What this table holds is the outward shift of the neighbours, maximum shift of a host atom and defect formation energy of 16 point defects in crystals that contain chlorine. None of it is measured: every value comes from rev-vdW-DF2 calculations run in VASP.

| crystal | crystal structure | defect | mean outward shift of neighbours (Å) | max. shift of a host atom (Å) | defect formation energy (eV) |
|---|---|---|---|---|---|
| ZrCl3 | P6_3/mcm | Zr vacancy, cell of 23 atoms | 0.0 | 0.42 | -6.518 |
| Ag2ReCl6 | R-3 | Ag vacancy, cell of 35 atoms | -0.1 | 0.21 | 0.345 |
| CrCl3 | P3_212 | Cr vacancy (site 1 of 2), cell of 23 atoms | 0.1 | 0.16 | 0.648 |
| ZrWSb2Cl2 | P-6m2 | W-on-Sb antisite, cell of 24 atoms | -0.2 | 0.17 | 1.420 |
| ReNCl4 | I4 | Cl vacancy, cell of 23 atoms | 0.3 | 0.34 | 1.607 |
| MgCl2 | CdI2 type | Mg vacancy, cell of 26 atoms | 0.1 | 0.07 | 1.667 |
| Tl4CdCl4O | I4/mmm | Tl vacancy, cell of 29 atoms | 0.2 | 0.50 | 1.834 |
| Ru2Br3Cl3 | Amm2 | Br vacancy (site 2 of 2), cell of 31 atoms | 0.1 | 0.18 | 2.405 |
| BiSCl | Pnma | Bi vacancy, cell of 23 atoms | -0.5 | 2.26 | 3.136 |
| Zn3CdCl8 | R-3m | Cl vacancy (next to 1 Cd and 2 Zn), cell of 23 atoms | -0.1 | 1.19 | 3.245 |
| NiSnCl2O2 | Pmm2 | O vacancy (site 2 of 2), cell of 23 atoms | 0.0 | 0.19 | 3.494 |
| BiClO | P4/nmm | O vacancy, cell of 23 atoms | 0.0 | 0.27 | 4.071 |
| ScAlCl6 | R3 | Cl vacancy (site 2 of 2), cell of 31 atoms | 0.3 | 0.39 | 4.074 |
| CrClO | Pmmn | O vacancy, cell of 23 atoms | 0.0 | 0.07 | 4.984 |
| Mg3ICl5 | P31m | Mg-on-Cl antisite (site 1 of 2), cell of 27 atoms | -0.4 | 0.47 | 5.457 |
| BeCl2 | Ibam | Be vacancy, cell of 29 atoms | -0.1 | 0.18 | 6.247 |

If you try to line up the maximum shifts of a host atom against the outward shifts of the neighbours, no clear pattern comes out for these crystals.

These are neutral defects, and each energy is for atoms exchanged with the pure elements.